Computed mean nearest-neighbour distance and band gap for sheets that contain antimony

Here are the mean nearest-neighbour distance and band gap of 11 sheets that contain antimony. None of these values is taken from experiment: each comes from my own r2SCAN calculation in the unnamed code.

\begin{tabular}{lrr}
\hline
crystal & mean nearest-neighbour distance (Å) & band gap (eV) \\
\hline
ScBiSb2S6 & 2.563 & 1.4 \\
GaGe2SbS5 & 2.595 & 0.6 \\
ScBiSb2Se6 & 2.726 & 1.1 \\
Bi2Sb2Te3S3 & 2.808 & 0.9 \\
Bi2Sb4TeSe8 & 2.835 & 0.8 \\
Bi4Sb4Te4Se7S & 2.852 & 1.2 \\
Bi5SbSe9 & 2.871 & 1.0 \\
Bi5SbTe2Se7 & 2.898 & 1.0 \\
InSbTe2Se & 2.901 & 0.5 \\
ScBiSb2Te6 & 2.960 & 1.1 \\
Bi5SbTe9 & 3.080 & 1.1 \\
\hline
\end{tabular}

The band gap and the mean nearest-neighbour distance do not appear to be related in any clear way here.